Each row gives mean nearest-neighbour distance and maximum atomic spin moment for one of 6 crystals of space group C2/m. The values come from vdW-DF-C09 calculations in SIESTA.

```
crystal,mean nearest-neighbour distance (Å),max. spin moment of an atom (μB)
MnBr2,2.660,4.42
FePS3,2.145,3.06
Sr2HfRuO6,2.103,1.26
TiNbV2O8,1.950,1.25
NbV2IrO8,1.931,0.78
LiCo3O6,1.895,0.54
```

Sorted by mean nearest-neighbour distance, the crystals fall in exactly the same order as sorted by maximum atomic spin moment. For MnBr2 the mean nearest-neighbour distance is 2.660 Å, the largest value here. For LiCo3O6 it is 1.895 Å, the smallest value.